The values in this table were calculated, not taken from elsewhere: bulk modulus, transverse speed of sound and volume per atom for 11 crystals of three elements, from PET-OMat-S runs in UPET 0.3.1. The mean atomic mass did not need a calculation and simply followed from the chemical formula.

| crystal | structure | bulk modulus (GPa) | mean atomic mass (u) | transverse speed of sound (km/s) | volume per atom (Å³) |
|---|---|---|---|---|---|
| LaCuPt4 | Cmmm | 154.51 | 163.8 | 2.00 | 18.332 |
| SrHfSb2 | R-3m | 52.21 | 127.4 | 1.95 | 30.240 |
| TaFeRu2 | Heusler | 226.39 | 109.7 | 2.66 | 14.719 |
| Pt2WSi3 | Pmc2_1 | 190.14 | 109.7 | 2.70 | 15.062 |
| Ru2TeSe3 | P2_1 | 131.14 | 94.4 | 3.13 | 19.134 |
| CoRu2Mo | P-6m2 | 227.01 | 89.3 | 3.19 | 13.596 |
| AlCuSn | Ima2 | 66.42 | 69.7 | 1.94 | 18.125 |
| Co2AsP | P-6m2 | 179.17 | 55.9 | 3.01 | 12.925 |
| NbMo2Si6 | C222 | 193.54 | 50.4 | 4.78 | 13.919 |
| Na7LiSe4 | P-43m | 24.38 | 40.3 | 2.26 | 25.758 |
| MnZnF6 | Fm-3m | 83.75 | 29.3 | 3.20 | 14.510 |

The lowest bulk modulus belonged to Na7LiSe4 (24.38 GPa) and the highest bulk modulus to CoRu2Mo (227.01 GPa). The volume per atom and the bulk modulus tended to move in opposite directions: where the volume per atom was larger, the bulk modulus was mostly lower. This did not hold for TaFeRu2 compared with Co2AsP. With a larger volume per atom of 14.719 Å³ against 12.925 Å³, TaFeRu2 still had a higher bulk modulus, 226.39 GPa against 179.17 GPa. Averaged over the 3 crystals that contain ruthenium, the bulk modulus was 194.85 GPa. For the others the mean was 118.02 GPa.